The following table contains calculated formation energies for 12 crystals that contain tungsten. The calculations used PBEsol as implemented in Quantum ESPRESSO. The mean atomic mass is not a result of the calculations. It follows from the chemical formula.

| crystal | formation energy (eV/atom) | mean atomic mass (u) |
|---|---|---|
| TiTaW (Imma) | -0.0107 | 137.6 |
| NbWMo (Fmm2) | -0.0658 | 124.2 |
| TaNbCo9W (R3m) | -0.1846 | 82.3 |
| Co2W2BAs (Pmn2_1) | -0.2009 | 95.2 |
| W3MoSi7Ge (Imm2) | -0.4268 | 76.4 |
| CrWSi4 (C2/m) | -0.4382 | 58.0 |
| W2MoSi6 (I4/mmm) | -0.4992 | 70.2 |
| TiW3N4 (P3m1) | -0.5417 | 81.9 |
| MnCoW2O8 (P2) | -1.8414 | 50.8 |
| CsRbW4O12 (F-43m) | -2.2014 | 63.7 |
| HfW2GeO10 (Pmm2) | -2.2150 | 55.6 |
| TiWO4 (P2_1/c) | -2.4960 | 49.3 |

Crystals with a higher mean atomic mass generally have a higher formation energy as well. Although TiW3N4 has a higher mean atomic mass than CrWSi4 (81.9 u and 58.0 u), its formation energy of -0.5417 eV/atom is lower than the -0.4382 eV/atom of CrWSi4. TiTaW has the highest formation energy in the table, -0.0107 eV/atom. The lowest value, -2.4960 eV/atom, belongs to TiWO4.